Calculations with PBEsol in Quantum ESPRESSO 7.5 supply the density of states near the Fermi level and substitution energy of the 17 point defects in crystals that contain hafnium gathered in the following table.

```
crystal    crystal structure                      defect  DOS within 0.4 eV of the Fermi level (states/eV per atom)  substitution energy (eV)
Hf2CN                   R-3m   B-doped, cell of 28 atoms                                                        0.2                       1.0
Hf2TiC3                 Cmmm  Mo-doped, cell of 24 atoms                                                        0.2                       1.4
ZrHfN2                 P-6m2  Sc-doped, cell of 36 atoms                                                        0.2                      -0.1
ZrHf2CN2                P3m1   B-doped, cell of 24 atoms                                                        0.3                       1.0
SrHfSb2                 R-3m  Se-doped, cell of 28 atoms                                                        0.3                      -1.4
ZrHf4N5                 R-3m   H-doped, cell of 30 atoms                                                        0.3                       3.1
Zr3HfN4                Pm-3m   O-doped, cell of 32 atoms                                                        0.3                      -1.4
HfTi2CN2               P-3m1  Zr-doped, cell of 24 atoms                                                        0.3                       0.3
HfVO4                   Cmmm  In-doped, cell of 24 atoms                                                        0.3                       5.7
HfAl3                 I4/mmm  Mo-doped, cell of 32 atoms                                                        0.3                       1.1
ZrHfTi2N4             I4/mmm  Pb-doped, cell of 32 atoms                                                        0.4                       8.6
ZrHf2N2                  R3m   C-doped, cell of 35 atoms                                                        0.5                       1.9
Hf3AlN                  Cmcm   O-doped, cell of 30 atoms                                                        0.5                      -1.2
HfIrRu2O8               Immm  As-doped, cell of 24 atoms                                                        0.5                       5.1
Zr2HfTiN2               Amm2   B-doped, cell of 24 atoms                                                        0.5                       2.9
ZrHfMo4                F-43m  Sc-doped, cell of 24 atoms                                                        0.6                       0.4
Hf                       hcp  Ta-doped, cell of 36 atoms                                                        0.9                       0.6
```

Within this set, knowing the density of states near the Fermi level gives no clear indication of the substitution energy. All defects considered here are neutral, with energies given for atoms exchanged with the pure elements.